Crystals of space group P-4m2 that contain oxygen compared by mean nearest-neighbour distance and density

Below are the mean nearest-neighbour distance and density of 15 crystals of space group P-4m2 that contain oxygen. All values come from SevenNet-0 calculations run in SevenNet 0.13.0.

| crystal | mean nearest-neighbour distance (Å) | density (g/cm³) |
|---|---|---|
| YTaO4 | 2.1376 | 7.961 |
| HfSnO4 | 2.0557 | 8.569 |
| Ba3Sr3Pb2O2 | 2.8910 | 5.896 |
| Ba3Ca3InBiO2 | 2.7822 | 5.098 |
| ZrGeO4 | 1.9797 | 5.680 |
| TaAsO4 | 2.0162 | 7.757 |
| ZrHf2Si4SnO16 | 1.7243 | 5.831 |
| CaZnO2 | 2.0965 | 4.171 |
| LuNbO4 | 2.1092 | 8.192 |
| Si3SnO8 | 1.6406 | 2.310 |
| Ba3Ca3AlBiO2 | 2.7717 | 4.634 |
| HfNbO4 | 2.0409 | 8.256 |
| TaInO4 | 2.0526 | 8.648 |
| Ba3Ca3GaBiO2 | 2.7611 | 4.955 |
| Zr3HfO8 | 2.0868 | 6.906 |

We see no clear link between the mean nearest-neighbour distance and the density for these crystals. Looking at the density, TaInO4 comes out on top with 8.648 g/cm³, and Si3SnO8 comes last with 2.310 g/cm³. A good pair to compare is CaZnO2 and LuNbO4. Their mean nearest-neighbour distances are close, at 2.0965 Å and 2.1092 Å, while their densities are well apart, at 4.171 g/cm³ and 8.192 g/cm³. For the series Ba3Ca3AlBiO2 4.634 g/cm³, Ba3Ca3GaBiO2 4.955 g/cm³, Ba3Ca3InBiO2 5.098 g/cm³, replacing the element with the next one down the group raises the density every time.